For each of 10 crystals of two elements, the table shows the formation energy, density and mean nearest-neighbour distance. These are calculated values (RPBE, the unnamed code). RPBE usually gives volumes slightly larger than measured, and so densities slightly too low.

<table>
<tr><th>crystal</th><th>structure</th><th>formation energy (eV/atom)</th><th>density (g/cm³)</th><th>mean nearest-neighbour distance (Å)</th></tr>
<tr><td>LaAs</td><td>rock salt</td><td>−1.56</td><td>5.8</td><td>3.12</td></tr>
<tr><td>LaAs</td><td>P6_3/mmc</td><td>−1.37</td><td>4.8</td><td>3.04</td></tr>
<tr><td>LaAs</td><td>NiAs type</td><td>−1.37</td><td>5.6</td><td>3.16</td></tr>
<tr><td>LaAs</td><td>zinc blende</td><td>−1.14</td><td>4.4</td><td>2.98</td></tr>
<tr><td>CdTe</td><td>NiAs type</td><td>−0.27</td><td>6.6</td><td>3.12</td></tr>
<tr><td>MnTe</td><td>NiAs type</td><td>−0.24</td><td>6.1</td><td>2.92</td></tr>
<tr><td>TaV2</td><td>cubic Laves</td><td>−0.11</td><td>10.2</td><td>2.68</td></tr>
<tr><td>IrRu11</td><td>Pmm2</td><td>−0.02</td><td>12.9</td><td>2.67</td></tr>
<tr><td>HfV2</td><td>cubic Laves</td><td>0.04</td><td>9.3</td><td>2.76</td></tr>
<tr><td>ZrV2</td><td>cubic Laves</td><td>0.04</td><td>6.3</td><td>2.77</td></tr>
</table>

The 4 crystals that contain lanthanum have a mean formation energy of −1.36 eV/atom, the rest one of −0.09 eV/atom. Where the formation energy is higher, the mean nearest-neighbour distance is usually smaller. The tendency does not hold for ZrV2 and TaV2. With 0.04 eV/atom, ZrV2 has a higher formation energy than TaV2 (−0.11 eV/atom), while its mean nearest-neighbour distance, 2.77 Å, is larger than that of TaV2 (2.68 Å).